We calculated the mean nearest-neighbour distance and elastic constant C12 of 9 crystals of three elements with PET-OMat-S in UPET 0.3.1. The table gives the values. Unlike the other columns, the mean atomic mass did not come from the calculations. It followed directly from the formula.

```
crystal,structure,mean nearest-neighbour distance (Å),C12 (GPa),mean atomic mass (u)
TiNb2N3,P-3m1,2.174,164.80,45.95
FeCo2Ge,Heusler,2.484,147.36,61.59
Ni3SO6,R3,1.797,126.95,30.41
Ti3TaCo8,R3m,2.478,120.42,66.33
VFeSb,half-Heusler,2.506,84.92,76.18
Hf6Ga2Mo,P-62m,2.819,83.69,145.15
In3As2P,P3m1,2.629,32.41,87.55
Ge2SnPb,P3m1,2.726,24.23,117.79
KMgAs,P4/nmm,2.991,8.54,46.11
```

The mean nearest-neighbour distance and the elastic constant C12 mostly ran in opposite directions: crystals with a larger mean nearest-neighbour distance generally showed a lower elastic constant C12. TiNb2N3 did not follow this tendency. Its mean nearest-neighbour distance was larger than that of Ni3SO6 (2.174 Å against 1.797 Å), yet its elastic constant C12 was higher, at 164.80 GPa against 126.95 GPa. TiNb2N3 gave the highest elastic constant C12 of all the crystals listed (164.80 GPa), and KMgAs gave the lowest elastic constant C12 (8.54 GPa).